**Maximum gap near the Fermi level, outward shift of the neighbours and maximum shift of a host atom for a set of nitrogen vacancies**

Table contents: maximum gap near the Fermi level, outward shift of the neighbours and maximum shift of a host atom of 10 nitrogen vacancies, from PBEsol calculations performed with VASP 6.6.1.

| crystal | crystal structure | defect | max. gap near the Fermi level (eV) | mean outward shift of neighbours (Å) | max. shift of a host atom (Å) |
|---|---|---|---|---|---|
| Y2ScInN4 | R3m | N vacancy (next to 6 Y), cell of 31 atoms | 0.484 | 0.06 | 0.1 |
| Sc4AlN5 | I4/m | N vacancy (next to 1 Al and 5 Sc), cell of 29 atoms | 0.281 | 0.07 | 0.1 |
| Al4GaN5 | R-3m | N vacancy (site 2 of 3), cell of 39 atoms | 1.930 | 0.01 | 0.0 |
| Si2GeSn3N8 | Imm2 | N vacancy (next to 1 Ge, 1 Si and 2 Sn), cell of 27 atoms | 0.428 | 0.00 | 0.3 |
| ZnGeN2 | R3m | N vacancy (next to 1 Ge and 3 Zn), cell of 27 atoms | 0.703 | −0.05 | 0.2 |
| Si4SeN4O | Cm | N vacancy (site 2 of 2), cell of 29 atoms | 1.087 | −0.10 | 0.3 |
| Al3GaIn2N6 | Cm | N vacancy (site 3 of 6), cell of 35 atoms | 1.798 | 0.01 | 0.1 |
| Ga2InN3 | P3m1 | N vacancy (site 2 of 6), cell of 35 atoms | 0.738 | 0.00 | 0.1 |
| Na2LiN3O6 | Imm2 | N vacancy (2-fold site), cell of 23 atoms | 0.696 | −0.46 | 0.8 |
| Al6GaInN8 | Pm | N vacancy (site 1 of 8), cell of 31 atoms | 1.762 | −0.06 | 0.4 |

- The largest maximum shift of a host atom is found for the N vacancy in Na2LiN3O6, the smallest maximum shift of a host atom for the N vacancy in Al4GaN5.
- In most cases the maximum shift of a host atom is smaller where the outward shift of the neighbours is larger.
- For the N vacancy in Sc4AlN5 and the N vacancy in Al4GaN5 the trend does not hold: the N vacancy in Sc4AlN5 has the larger outward shift of the neighbours (0.07 Å, 0.01 Å for the N vacancy in Al4GaN5), and its maximum shift of a host atom of 0.1 Å is larger than the 0.0 Å of the N vacancy in Al4GaN5.